A table of crystals of space group Pm with their formation energy and volume per atom

We calculated the formation energy and volume per atom for 11 crystals of space group Pm with PBEsol in VASP. The results are given in the table. Only the mean atomic mass was independent of the calculations, being fixed by the formula of each crystal.

```
crystal	formation energy (eV/atom)	volume per atom (Å³)	mean atomic mass (u)
ZrNiSiGe	-0.460	15.397	62.66
Al5Co3	-0.320	12.566	38.96
HfNiPt2Si4	-0.577	15.114	92.46
TiNbWMoO8	-2.412	11.018	45.71
ZnBe3TeO3	-1.710	13.930	33.50
Sc2GaN3	-1.288	13.280	33.61
HfTi2SiO8	-3.108	10.226	35.86
Si2Ge3SnPbC	0.306	22.458	76.50
Ni2PtIrSi2Ge2	-0.505	13.848	88.26
Ge4BiSb3Se10	-0.218	25.806	91.92
CdAg2Sn	-0.004	19.479	111.72
```

Crystals with a higher formation energy mostly had a larger volume per atom as well, though the tendency was not strict. For Al5Co3 compared with HfNiPt2Si4, the tendency was reversed. The formation energy was -0.320 eV/atom against -0.577 eV/atom, while the volume per atom was 12.566 Å³ against 15.114 Å³, so Al5Co3 had the higher formation energy and still the smaller volume per atom.

Averaged over the 4 crystals that contain germanium, the volume per atom was 19.377 Å³. The remaining crystals averaged 13.659 Å³. In this set, the volume per atom ranged from 10.226 Å³ for HfTi2SiO8 to 25.806 Å³ for Ge4BiSb3Se10.